On the net spin moment per atom and band gap on the k-point mesh of crystals of space group C2/m

The following table lists 12 crystals of space group C2/m together with their net spin moment per atom and band gap on the k-point mesh, values that were obtained from PBE+U calculations carried out in VASP 6.6.1. Gaps under 0.1 eV are given as zero. The column of mean atomic masses stands apart from the rest, as these values follow from the formula rather than from the calculations.

```
crystal	mean atomic mass (u)	net moment per atom (μB)	gap on the k-point mesh (eV)
Cr3Fe2PdO8	36	1.143	0.0
V3AlCu3O8	33	0.084	0.0
VMn3Sn2O8	42	0.201	0.0
Rb2Nb4V2O13	41	0.000	0.2
V2Mn9CrO16	32	0.464	0.4
VMn3Ga2O8	35	0.286	0.4
V7SbO12	34	0.700	0.7
RbK2MnO3	38	0.000	1.0
Cs2Co2Sb2O7	57	0.000	1.3
Na3Ni2SbO6	34	0.333	2.4
Cs2CoSe2O6	53	0.000	3.1
Ba2Mg2FeF10	38	0.267	4.2
```

On the whole, crystals with a larger net spin moment per atom tend to have a lower mean atomic mass, although the tendency is not without exceptions. Cr3Fe2PdO8 runs against this tendency: its net spin moment per atom of 1.143 μB is larger than that of V3AlCu3O8 (0.084 μB), yet its mean atomic mass, 36 u, is higher than the 33 u found for V3AlCu3O8.